### Calculated maximum zone-centre phonon frequency without LO shift, formation energy, minimum optical phonon frequency and bulk modulus of crystals of four elements

This table lists the maximum zone-centre phonon frequency without LO shift, formation energy, minimum optical phonon frequency and bulk modulus of 16 crystals of four elements, which I calculated with PET-OMat-S in UPET 0.3.1.

\begin{tabular}{lrrrr}
\hline
crystal & max. phonon at Γ, no LO shift (cm⁻¹) & formation energy (eV/atom) & min. optical phonon at Γ (cm⁻¹) & bulk modulus (GPa) \\
\hline
Mg3CdTe2Se2 (Pmmm) & 261.83 & -0.81 & -31 & 50.4 \\
GaIn3Bi3As (Pmm2) & 181.05 & 0.00 & 21 & 33.7 \\
MgZn5Te3Se3 (P3m1) & 270.10 & -0.65 & 24 & 45.0 \\
NiCu2Ru3Mo2 (C222) & 239.74 & 0.15 & 26 & 233.7 \\
NaScBi2As2 (Pmm2) & 195.21 & -0.39 & 37 & 33.9 \\
CuAgAu2Sn2 (Immm) & 149.63 & -0.10 & 43 & 82.6 \\
Al3Ga3Sb4As2 (Pmm2) & 338.08 & -0.21 & 44 & 50.6 \\
Ti2CoAuP2 (Pmn2\_1) & 352.63 & -0.70 & 65 & 132.4 \\
Al5AgWMo (P4/mmm) & 342.33 & -0.07 & 73 & 143.8 \\
NiIr3Si2Ge2 (Pm) & 419.80 & -0.48 & 85 & 173.3 \\
MnFeNi9Pt (Amm2) & 273.67 & -0.09 & 88 & 188.0 \\
Al4CoNi2Cu (Pmmm) & 359.85 & -0.53 & 110 & 149.5 \\
NbW2Si5Ge (Cm) & 401.98 & -0.32 & 120 & 190.6 \\
Al2GaP2N (Cm) & 615.12 & -0.61 & 125 & 99.5 \\
TiNbCo2Si2 (P2\_1/m) & 429.49 & -0.77 & 135 & 190.2 \\
TaCr2CN2 (P3m1) & 755.59 & -0.50 & 168 & 318.6 \\
\hline
\end{tabular}

In this table TaCr2CN2 reaches the highest maximum zone-centre phonon frequency without LO shift, 755.59 cm⁻¹, while CuAgAu2Sn2 has the lowest maximum zone-centre phonon frequency without LO shift, 149.63 cm⁻¹. As a rule, the maximum zone-centre phonon frequency without LO shift is higher where the minimum optical phonon frequency is higher, though not in every case. This does not hold for CuAgAu2Sn2 and Mg3CdTe2Se2: CuAgAu2Sn2 has the higher minimum optical phonon frequency of the two, 43 cm⁻¹ against -31 cm⁻¹, and still the lower maximum zone-centre phonon frequency without LO shift, 149.63 cm⁻¹ against 261.83 cm⁻¹. Negative values in the frequency column are imaginary frequencies. They show that the structure, as given, is not stable.